### Calculated values of defect formation energy and gap between filled and empty levels: point defects in crystals that contain indium

The following values of defect formation energy and gap between filled and empty levels for 7 point defects in crystals that contain indium are calculated, not measured. The calculations used PBE+D3(BJ) as implemented in Quantum ESPRESSO.

| crystal | crystal structure | defect | defect formation energy (eV) | gap between filled and empty levels (eV) |
|---|---|---|---|---|
| GaInTeSe | P-6m2 | Ga-on-In antisite, cell of 32 atoms | -0.18 | 0.000 |
| InAgI4 | P2/m | H interstitial, cell of 25 atoms | 1.03 | 0.000 |
| GaIn3Te4 | P3m1 | In vacancy (site 1 of 3), cell of 31 atoms | 2.02 | 0.000 |
| ZnIn2S4 | R3m | S vacancy (next to 3 In), cell of 27 atoms | 1.98 | 0.018 |
| In4Se3S | P3m1 | Se interstitial, cell of 33 atoms | 1.87 | 0.064 |
| GaIn3Te2Se2 | P3m1 | Se-on-Te antisite (next to 3 In), cell of 32 atoms | -0.52 | 0.070 |
| GaInSeS | R3m | S vacancy, cell of 27 atoms | 3.37 | 0.497 |

The gap between filled and empty levels and the defect formation energy do not appear to be related in any consistent way here. Among the 3 crystals that contain sulfur, the defect formation energy averages 2.41 eV. Among the remaining crystals it averages 0.59 eV. The highest defect formation energy here belongs to the S vacancy in GaInSeS (3.37 eV), and the lowest to the Se-on-Te antisite in GaIn3Te2Se2 (-0.52 eV).